Table of formation energy and elastic constant C13 for crystals of space group P-6m2

The table below lists the formation energy and elastic constant C13 of 19 crystals of space group P-6m2, calculated with MACE-MPA-0 in MACE.

| crystal | formation energy (eV/atom) | C13 (GPa) |
|---|---|---|
| LiAl7 | −0.01 | 45 |
| Al6CoAg | −0.05 | 42 |
| Ni3CuSn2 | −0.07 | 57 |
| Ni3Cu3Sn2 | −0.10 | 96 |
| RuMo3N4 | −0.15 | 231 |
| PdPtRu2Si2 | −0.32 | 191 |
| Ga2CO | −0.32 | 133 |
| GaInBi2Se6 | −0.37 | 36 |
| HfCo6Si2Ge4 | −0.40 | 104 |
| Al6CoPt | −0.46 | 60 |
| Pd4SiGe | −0.47 | 121 |
| Ti4SiGe | −0.58 | 73 |
| ZnBeS2 | −0.64 | 49 |
| Zr4AlCdC2 | −0.64 | 63 |
| Ag2SnPbO4 | −0.80 | 64 |
| KZn4SbO3 | −1.04 | 24 |
| ZnGa2SnO6 | −1.52 | 88 |
| Al2CuAgO4 | −2.15 | 77 |
| La4P2O3 | −2.45 | 63 |

In this set of crystals, elastic constant C13 and formation energy do not appear to be related in any clear way. Ag2SnPbO4 and La4P2O3 have almost the same elastic constant C13 (64 GPa and 63 GPa), but clearly differ in formation energy (−0.80 eV/atom and −2.45 eV/atom). The lowest formation energy is obtained for La4P2O3 (−2.45 eV/atom) and the highest formation energy for LiAl7 (−0.01 eV/atom). Averaged over the 6 crystals that contain oxygen, the formation energy comes to −1.38 eV/atom, while the other crystals give a mean of −0.33 eV/atom.